This covers 18 point defects in crystals that contain silicon. For each one the table gives maximum atomic spin moment and maximum gap near the Fermi level, calculated with LDA in SIESTA. Before these runs, the structures were relaxed with a different method, PBEsol.

| crystal | crystal structure | defect | max. spin moment of an atom (μB) | max. gap near the Fermi level (eV) |
|---|---|---|---|---|
| SiO2 | C2 | 12.5% Al | 0.253 | 5.726 |
| HfSiO4 | I4_1/amd | K-doped, cell of 48 atoms | 0.162 | 4.779 |
| CaSiO3 | P-1 | Ga-doped, cell of 30 atoms | 0.182 | 4.559 |
| Mg2SiGeO6 | R3 | Ge vacancy, cell of 39 atoms | 0.551 | 3.738 |
| MgSiN2 | Pna2_1 | Si vacancy, cell of 31 atoms | 0.797 | 3.266 |
| Zr2SiGeO8 | I-4 | Zr vacancy (site 2 of 2), cell of 23 atoms | 0.724 | 3.201 |
| SiGeN2O | P2_1 | Si vacancy, cell of 29 atoms | 0.840 | 3.053 |
| MgSiO3 | C2/c | 8.33% N | 0.818 | 3.048 |
| ZrSiO4 | I4_1/a | 12.5% N | 0.709 | 2.731 |
| Si2GeO6 | C2 | Si vacancy, cell of 35 atoms | 0.995 | 2.635 |
| Zn2SiO4 | I-42d | Ga-doped, cell of 28 atoms | 0.138 | 2.574 |
| Si5GeN8 | I-4 | Si vacancy (site 2 of 2), cell of 27 atoms | 0.515 | 2.568 |
| Si3N4 | I-43d | Ge-doped, cell of 28 atoms | 0.365 | 2.213 |
| SiGeO4 | Cmmm | N-doped, cell of 24 atoms | 0.721 | 2.196 |
| Hf3Si3N8 | R3 | Hf vacancy, cell of 27 atoms | 0.520 | 2.049 |
| SnSiO4 | P-42_1m | Si vacancy, cell of 23 atoms | 0.578 | 1.963 |
| HfSi5N8 | I-4 | N vacancy (next to 3 Si), cell of 27 atoms | 0.371 | 1.264 |
| Si4SnC5 | I-4 | Si vacancy, cell of 29 atoms | 0.518 | 0.730 |

The Si vacancy in Si2GeO6 has the largest maximum atomic spin moment, at 0.995 μB. Ga-doped Zn2SiO4 has the smallest, at 0.138 μB. There is no clear trend between maximum gap near the Fermi level and maximum atomic spin moment in these crystals. Group the crystals by whether they contain germanium. The 6 that do have a mean maximum atomic spin moment of 0.724 μB. The others come to 0.451 μB.